# Calculated formation energy and lattice parameter a for crystals of space group P3m1 that contain nitrogen

This entry gives formation energy and lattice parameter a for 6 crystals of space group P3m1 that contain nitrogen. The values come from vdW-DF-cx calculations in SIESTA 5.4.2.

| crystal | formation energy (eV/atom) | a (Å) |
|---|---|---|
| TiMo3CN3 | -1.029 | 2.8616 |
| AlGaPN | -0.488 | 3.5392 |
| Ti2V3MoN6 | -1.527 | 2.9312 |
| AlGaAsN | -0.350 | 3.6097 |
| AlGaSbN | -0.197 | 3.1680 |
| GaAl3N4 | -1.466 | 3.1460 |

AlGaAsN has the largest lattice parameter a in the table, 3.6097 Å. TiMo3CN3 has the smallest lattice parameter a, 2.8616 Å. There is a tendency here. Crystals with a higher formation energy usually have a larger lattice parameter a. Compare TiMo3CN3 with Ti2V3MoN6. TiMo3CN3 has the higher formation energy (-1.029 eV/atom against -1.527 eV/atom), but its lattice parameter a is smaller (2.8616 Å against 2.9312 Å). Down one group: AlGaPN 3.5392 Å, AlGaAsN 3.6097 Å, AlGaSbN 3.1680 Å. The lattice parameter a does not change in one direction.